What follows is a table of 8 elemental crystals together with their density, Fermi velocity and volume per atom. The values are not measured but calculated, using LAK as implemented in VASP 6.6.1.

\begin{tabular}{lrrr}
\hline
crystal & density (g/cm³) & mean Fermi velocity (×10⁵ m/s) & volume per atom (Å³) \\
\hline
As (Pm-3m) & 6.1 & 16.8 & 20.5 \\
Au (hcp) & 16.9 & 14.7 & 19.3 \\
Al (P6\_3/mmc) & 2.8 & 14.0 & 15.9 \\
Zn (hcp) & 7.2 & 13.1 & 15.2 \\
Os (hcp) & 22.1 & 8.1 & 14.3 \\
Rh (fcc) & 11.8 & 5.9 & 14.5 \\
W (hcp) & 18.4 & 5.6 & 16.6 \\
Mn (fcc) & 8.4 & 4.3 & 10.9 \\
\hline
\end{tabular}

The Fermi velocities range from 4.3 ×10⁵ m/s for Mn up to 16.8 ×10⁵ m/s for As. The Fermi velocity and the volume per atom tend to go together: where the Fermi velocity is higher, the volume per atom is mostly larger as well. A departure from this tendency is seen for Zn and W. Of the two, Zn has the higher Fermi velocity, 13.1 ×10⁵ m/s compared with 5.6 ×10⁵ m/s, whereas its volume per atom, 15.2 Å³, is smaller than the 16.6 Å³ of W.